## Density of states near the Fermi level and mean nearest-neighbour distance for a set of crystals of space group Imm2

We calculate the density of states near the Fermi level and mean nearest-neighbour distance of 14 crystals of space group Imm2. We use GFN1-xTB and run the calculations in tblite 0.8.0. The table below shows the results. The column of mean atomic mass needs no calculation. The formula determines it.

| crystal | mean atomic mass (u) | DOS within 0.2 eV of the Fermi level (states/eV per atom) | mean nearest-neighbour distance (Å) |
|---|---|---|---|
| GeC | 42.3 | 0.24 | 1.85 |
| Si3Ge2C | 40.3 | 0.05 | 2.13 |
| TaSi4C5 | 35.3 | 0.41 | 1.93 |
| Si4Ge2SnC3 | 41.2 | 0.15 | 2.06 |
| B3SbN4 | 26.3 | 0.31 | 1.46 |
| SiGe8C | 62.1 | 0.06 | 2.39 |
| SiC | 20.0 | 0.33 | 1.82 |
| Ge9Sn | 77.2 | 0.03 | 2.50 |
| Si4Ge2PbC3 | 50.1 | 0.18 | 2.07 |
| B4AsN3 | 20.0 | 0.13 | 1.53 |
| Ge9Pb | 86.1 | 0.05 | 2.52 |
| Si4GeSnC4 | 35.2 | 0.18 | 2.00 |
| AlB3P4 | 22.9 | 0.14 | 1.96 |
| Si4Ge4SnC | 53.4 | 0.10 | 2.33 |

As a rule, a larger mean nearest-neighbour distance comes with a lower density of states near the Fermi level. The rule is a tendency, not a law. An exception is Si4Ge2PbC3 against B4AsN3. Its mean nearest-neighbour distance is larger (2.07 Å against 1.53 Å), yet its density of states near the Fermi level is higher (0.18 states/eV per atom against 0.13 states/eV per atom). Ge9Sn shows the lowest density of states near the Fermi level, 0.03 states/eV per atom. TaSi4C5 shows the highest, 0.41 states/eV per atom.